**Volume per atom, Debye temperature and density of states near the Fermi level for a set of crystals of two elements**

For each of 8 crystals of two elements the table gives volume per atom, Debye temperature and density of states near the Fermi level from vdW-DF-C09 calculations run in SIESTA.

```
crystal              volume per atom (Å³)  elastic Debye temperature (K)  DOS within 0.2 eV of the Fermi level (states/eV per atom)
Ge3C (P3m1)                          17.6                            378                                                      0.187
SnSb (rock salt)                     29.0                            215                                                      0.440
VRh3 (Cu3Au type)                    13.4                            547                                                      0.592
PdPb2 (I4/mmm)                       23.9                            121                                                      0.594
RuW (WC type)                        14.7                            388                                                      0.797
RhW (WC type)                        14.7                            365                                                      0.848
VRu3 (Cu3Au type)                    13.4                            516                                                      1.160
HfCd2 (cubic Laves)                  20.2                            269                                                      1.250
```

Sorting by Debye temperature roughly reverses the order by volume per atom, with smaller volumes per atom mostly among crystals of higher Debye temperature. An exception: Ge3C has a higher Debye temperature than RhW (378 K against 365 K), yet its volume per atom is larger (17.6 Å³ against 14.7 Å³). Of all entries, VRh3 reaches the highest Debye temperature, 547 K, while PdPb2 has the lowest Debye temperature, 121 K.